Calculations with LDA in Quantum ESPRESSO were carried out for 17 crystals of four elements, and the resulting volume per atom, density and formation energy are tabulated below.

```json
[
  {"crystal": "Hf2Ru2AsP", "structure": "P-6", "volume per atom (Å³)": 14.970, "density (g/cm³)": 12.294, "formation energy (eV/atom)": -0.986},
  {"crystal": "TaVCrC", "structure": "P-3m1", "volume per atom (Å³)": 11.709, "density (g/cm³)": 10.491, "formation energy (eV/atom)": -0.100},
  {"crystal": "WMoSi2Ge2", "structure": "Amm2", "volume per atom (Å³)": 13.824, "density (g/cm³)": 9.634, "formation energy (eV/atom)": -0.301},
  {"crystal": "Zr3HfNi4Sn4", "structure": "P-43m", "volume per atom (Å³)": 18.088, "density (g/cm³)": 8.888, "formation energy (eV/atom)": -0.764},
  {"crystal": "GeSnPb2C2", "structure": "P3m1", "volume per atom (Å³)": 20.686, "density (g/cm³)": 8.425, "formation energy (eV/atom)": 1.061},
  {"crystal": "Ti2Ru2AsP", "structure": "P-6", "volume per atom (Å³)": 13.835, "density (g/cm³)": 8.077, "formation energy (eV/atom)": -0.907},
  {"crystal": "HfTiGeO6", "structure": "P3m1", "volume per atom (Å³)": 9.396, "density (g/cm³)": 7.756, "formation energy (eV/atom)": -2.811},
  {"crystal": "WMoSe2S2", "structure": "P3m1", "volume per atom (Å³)": 18.238, "density (g/cm³)": 7.615, "formation energy (eV/atom)": -0.855},
  {"crystal": "Zr2HfTiO8", "structure": "I-4", "volume per atom (Å³)": 10.572, "density (g/cm³)": 7.026, "formation energy (eV/atom)": -3.763},
  {"crystal": "SrLaCu4Si4", "structure": "Cmmm", "volume per atom (Å³)": 16.232, "density (g/cm³)": 6.067, "formation energy (eV/atom)": -0.526},
  {"crystal": "Li2MoSnO6", "structure": "R-3", "volume per atom (Å³)": 10.132, "density (g/cm³)": 5.319, "formation energy (eV/atom)": -2.227},
  {"crystal": "AlInSbAs", "structure": "P3m1", "volume per atom (Å³)": 27.661, "density (g/cm³)": 5.080, "formation energy (eV/atom)": -0.151},
  {"crystal": "Sc2AlGaO6", "structure": "Cm", "volume per atom (Å³)": 10.057, "density (g/cm³)": 4.666, "formation energy (eV/atom)": -3.282},
  {"crystal": "Al2GaSbAs2", "structure": "P3m1", "volume per atom (Å³)": 24.244, "density (g/cm³)": 4.513, "formation energy (eV/atom)": -0.274},
  {"crystal": "Al2Ga2PN3", "structure": "Pmm2", "volume per atom (Å³)": 12.541, "density (g/cm³)": 4.409, "formation energy (eV/atom)": -0.877},
  {"crystal": "K2Zn3TeN2", "structure": "P6/mmm", "volume per atom (Å³)": 23.699, "density (g/cm³)": 3.766, "formation energy (eV/atom)": -0.281},
  {"crystal": "KLi4NbO5", "structure": "P-1", "volume per atom (Å³)": 10.249, "density (g/cm³)": 3.531, "formation energy (eV/atom)": -2.529}
]
```

Where the volume per atom is larger, the formation energy is usually higher too. WMoSe2S2 does not follow this tendency. Compared with TaVCrC, it has the larger volume per atom (18.238 Å³ against 11.709 Å³), but the lower formation energy (−0.855 eV/atom against −0.100 eV/atom).

It should be kept in mind that volumes calculated with LDA are usually slightly below measured values. The densities are therefore slightly too high. Calculations of this kind do not establish that every crystal listed can be synthesised, and some are known only as hypothetical structures.